The table lists the volume per atom and effective electron mass of 14 crystals that contain lead, calculated with r2SCAN+D3(BJ) in GPAW 26.7.0. The formula alone determines the mean atomic mass given in the table.

| crystal | structure | volume per atom (Å³) | electron mass (mₑ) | mean atomic mass (u) |
|---|---|---|---|---|
| PbF4 | I4/mmm | 14.370 | 0.7 | 57 |
| CaPbO2 | P-6m2 | 15.485 | 1.0 | 70 |
| SrPbF4 | P4/nmm | 16.071 | 0.6 | 62 |
| PbO | P4/nmm | 19.973 | 0.3 | 112 |
| GePbP2 | P3m1 | 27.254 | 0.3 | 85 |
| CsPbCl3 | cubic perovskite | 35.695 | 0.3 | 89 |
| CdPbTe2 | R3m | 37.891 | 0.3 | 144 |
| CsPbBr3 | cubic perovskite | 40.959 | 0.2 | 116 |
| SnPbI6 | R3 | 42.284 | 0.9 | 136 |
| PbI2 | CdI2 type | 42.935 | 0.4 | 154 |
| PbI2 | P6_3mc | 42.993 | 0.4 | 154 |
| CsPbI2Br | P4/mmm | 47.054 | 0.2 | 135 |
| PbTe | zinc blende | 47.433 | 0.5 | 167 |
| CsPbI3 | cubic perovskite | 49.696 | 0.2 | 144 |

The largest volume per atom in the table belongs to CsPbI3 (49.696 Å³), the smallest to PbF4 (14.370 Å³). The tendency is clear but not strict: a higher mean atomic mass usually means a larger volume per atom. CdPbTe2 and CsPbI2Br do not fit. The mean atomic mass is higher for CdPbTe2 (144 u against 135 u), while the volume per atom of CdPbTe2 is smaller (37.891 Å³ against 47.054 Å³). In the series CsPbCl3 35.695 Å³, CsPbBr3 40.959 Å³, CsPbI3 49.696 Å³, the volume per atom increases at every step down the group.